**Record of maximum gap near the Fermi level and maximum atomic spin moment for point defects in crystals that contain oxygen**

For 12 point defects in crystals that contain oxygen, the maximum gap near the Fermi level and maximum atomic spin moment were calculated with AM05 using SIESTA. The results are tabulated below. Structures used here came from an earlier relaxation with PBEsol.

| crystal | crystal structure | defect | max. gap near the Fermi level (eV) | max. spin moment of an atom (μB) |
|---|---|---|---|---|
| MgMn4O6 | P-1 | Ru-doped, cell of 33 atoms | 0.27 | 4.240 |
| Ca2Mn3O8 | C2/m | Sb-doped, cell of 26 atoms | 0.45 | 2.678 |
| CaFeSi2O6 | C2/c | 8.33% N | 0.47 | 3.832 |
| BaTiO3 | R3m | V-doped, cell of 35 atoms | 1.69 | 0.645 |
| AlGaO3 | – | Hg-doped, sheet, cell of 35 atoms | 1.83 | 0.163 |
| NaLiNb2O6 | R3 | F interstitial, cell of 41 atoms | 1.96 | 0.384 |
| ScZnInO4 | R3m | Zn-on-In antisite, cell of 28 atoms | 2.02 | 0.123 |
| MgZnO2 | P3m1 | Zn vacancy, cell of 35 atoms | 2.13 | 0.284 |
| ZnCdW2O8 | P2 | V-doped, cell of 24 atoms | 2.45 | 0.109 |
| HfTiO4 | Pc | Ti vacancy, cell of 23 atoms | 2.51 | 0.827 |
| V2ZnO6 | C2 | Zn vacancy, cell of 35 atoms | 2.57 | 0.250 |
| HfO2 | P4_2/nmc | La-doped, cell of 24 atoms | 4.53 | 0.094 |

The table showed a tendency for the maximum atomic spin moment to be smaller in crystals whose maximum gap near the Fermi level was larger. Against this tendency, the maximum atomic spin moment of the Ti vacancy in HfTiO4 (0.827 μB) was larger than that of Hg-doped AlGaO3 (0.163 μB), even though the Ti vacancy in HfTiO4 had the larger maximum gap near the Fermi level (2.51 eV against 1.83 eV). Averaged over the 4 crystals that contain zinc, the maximum atomic spin moment was 0.192 μB, against 1.608 μB for the rest.